Here are the calculated formation energy, mean nearest-neighbour distance, minimum direct gap and density for 8 crystals that contain barium, obtained with N12 in VASP.

<table>
<tr><th>crystal</th><th>formation energy (eV/atom)</th><th>mean nearest-neighbour distance (Å)</th><th>minimum direct gap (eV)</th><th>density (g/cm³)</th></tr>
<tr><td>BaTiO3 (cubic perovskite)</td><td>-3.0554</td><td>2.15</td><td>1.9</td><td>6.21</td></tr>
<tr><td>BaSiO3 (cubic perovskite)</td><td>-2.5368</td><td>2.03</td><td>2.1</td><td>6.68</td></tr>
<tr><td>Ba2SO (Pmma)</td><td>-2.0721</td><td>2.85</td><td>1.5</td><td>5.28</td></tr>
<tr><td>BaZn3O4 (Cmmm)</td><td>-1.5066</td><td>2.09</td><td>0.7</td><td>5.35</td></tr>
<tr><td>BaPdO3 (P6_3/mmc)</td><td>-1.3861</td><td>2.17</td><td>1.8</td><td>6.64</td></tr>
<tr><td>BaS2 (Immm)</td><td>-1.3206</td><td>2.44</td><td>1.5</td><td>3.76</td></tr>
<tr><td>BaPdTe (I4_1md)</td><td>-1.1034</td><td>2.95</td><td>0.4</td><td>7.19</td></tr>
<tr><td>BaPdS3 (P6_3/mmc)</td><td>-0.8116</td><td>2.55</td><td>0.5</td><td>5.06</td></tr>
</table>

The formation energy ranges from -3.0554 eV/atom for BaTiO3 to -0.8116 eV/atom for BaPdS3. The minimum direct gap and the formation energy mostly run opposite: where the minimum direct gap is larger, the formation energy tends to be lower.

Not every pair follows the tendency. BaPdO3 has a larger minimum direct gap than Ba2SO (1.8 eV against 1.5 eV), yet its formation energy of -1.3861 eV/atom is higher than the -2.0721 eV/atom of Ba2SO. For the 5 crystals that contain oxygen, the formation energy averages -2.1114 eV/atom. The remaining crystals average -1.0785 eV/atom.